## A table of point defects in crystals that contain selenium with their distance to the site's neighbours and change in volume per atom

The table below lists the distance to the site's neighbours and change in volume per atom of 20 point defects in crystals that contain selenium, all calculated with PBEsol in the unnamed code.

```
crystal,crystal structure,defect,mean distance to neighbours (Å),change in volume (%)
Bi2Sb4Te7Se2,Cm,14.3% I,3.25,2.684
HgSn2Pb3Se6,P-1,"Au-doped, cell of 36 atoms",2.93,-1.130
Sn2PbSe2S,P3m1,25% Bi,2.92,1.305
HfGeSe,P4/nmm,"Cl-doped, cell of 48 atoms",2.83,-0.156
MnSe,Immm,"Cl-doped, +2% biaxial strain in the (11-20) plane, cell of 36 atoms",2.83,-0.462
PdSe,P4_2/m,"Bi-doped, cell of 32 atoms",2.80,2.493
TiSe,NiAs type,"Sn-doped, cell of 36 atoms",2.74,3.460
ThMnSe3,Cmcm,5.56% P,2.72,-2.743
Cd2TeSe,P3m1,"Mg-doped, cell of 32 atoms",2.70,-0.262
RuTeSe,Pmn2_1,"Bi-doped, cell of 24 atoms",2.70,2.144
GaCuSiSe4,I-4,"Cd-doped, cell of 35 atoms",2.61,1.247
CdSe,Cmc2_1,"25% As, −0.8% biaxial strain in the (11-20) plane",2.59,-1.498
PdSeS,Pca2_1,"Sb-doped, cell of 24 atoms",2.58,-3.652
Ti3Se4,P6_3/m,"Mo-doped, cell of 28 atoms",2.58,-0.729
ZnCd3SeS3,Ima2,"In-doped, cell of 32 atoms",2.57,2.623
Cu4SeO,P-43m,"Bi-doped, cell of 24 atoms",2.55,-0.143
SrCuSeF,P4/nmm,"Sb-doped, cell of 32 atoms",2.55,1.995
RuPSe,P2_1/c,12.5% Te,2.53,3.330
InCuSe2,I-42d,"Zn-doped, cell of 40 atoms",2.46,1.115
PtTeSe,Cm,"S-doped, cell of 27 atoms",2.44,-0.181
```

There is no obvious tendency linking change in volume per atom and distance to the site's neighbours among these crystals. Of all the crystals listed, Sn-doped TiSe has the largest change in volume per atom, 3.460 %, while Sb-doped PdSeS has the smallest, -3.652 %.